The following table contains calculated values of the minimum direct gap and effective hole mass for 8 crystals of three elements. The calculations were carried out in GPAW 26.7.0 with SCAN. Relaxation of the crystal structures had been carried out with r2SCAN+D3(BJ) in advance.

| crystal | minimum direct gap (eV) | hole mass (mₑ) |
|---|---|---|
| Al2SeS (Cm) | 2.70 | 0.509 |
| Ge2CO2 (I-4m2) | 1.90 | 0.632 |
| Ga2TeS (R3m) | 0.94 | 0.422 |
| GaTeCl (Pnnm) | 2.57 | 0.360 |
| Ga2TeSe (P6_3mc) | 0.82 | 0.268 |
| GaInS2 (R3m) | 1.37 | 0.382 |
| MgH2O2 (P-3m1) | 5.37 | 1.329 |
| Ga4Se3S (Cm) | 1.52 | 0.348 |

The effective hole mass ranges from 0.268 mₑ for Ga2TeSe to 1.329 mₑ for MgH2O2. For most entries, a larger minimum direct gap is accompanied by a larger effective hole mass.

This does not hold for GaTeCl and Ga2TeS. The minimum direct gap of GaTeCl is larger (2.57 eV against 0.94 eV), but its effective hole mass is smaller (0.360 mₑ against 0.422 mₑ). Taken together, the 5 crystals that contain gallium give a mean effective hole mass of 0.356 mₑ, the remaining ones a mean of 0.823 mₑ.